We computed the mean nearest-neighbour distance, formation energy and density of 11 crystals that contain tantalum at the optB88-vdW level in SIESTA, and the table gathers the values.

```
crystal                    mean nearest-neighbour distance (Å)  formation energy (eV/atom)  density (g/cm³)
TiTa2NbO8 (Immm)                                        2.0260                       −3.03              7.5
TiTaN2O (Fmmm)                                          2.0359                       −1.66              7.8
SrTaO3 (cubic perovskite)                               2.1931                       −3.38              7.9
Ta2O5 (Pmm2)                                            1.9445                       −3.14              8.3
TaWSi2Ge2 (P4/mmm)                                      2.6865                       −0.06             10.2
TaNbC2 (P-6m2)                                          2.2774                       −0.32             10.6
HfTaC2 (P-6m2)                                          2.1797                       −0.73             11.4
TaNbN2 (Imm2)                                           2.2375                       −1.56             11.4
Ta3Nb5 (Pmmm)                                           2.8578                        0.00             11.5
Ta3NbW4 (Pmmm)                                          2.7894                       −0.09             16.7
TaNbIr2 (P4/mmm)                                        2.8048                       −0.59             17.0
```

Crystals with a higher formation energy tend to have a larger mean nearest-neighbour distance as well, though not necessarily without exceptions. The trend does not hold for TiTa2NbO8 and SrTaO3. Although the formation energy of TiTa2NbO8 is higher (−3.03 eV/atom versus −3.38 eV/atom), its mean nearest-neighbour distance (2.0260 Å) is smaller than that of SrTaO3 (2.1931 Å).

Looking at the formation energy, the largest value belongs to Ta3Nb5 (0.00 eV/atom) and the smallest to SrTaO3 (−3.38 eV/atom). Averaged over the 4 crystals that contain oxygen, the formation energy is −2.80 eV/atom. For the remaining crystals it is −0.48 eV/atom.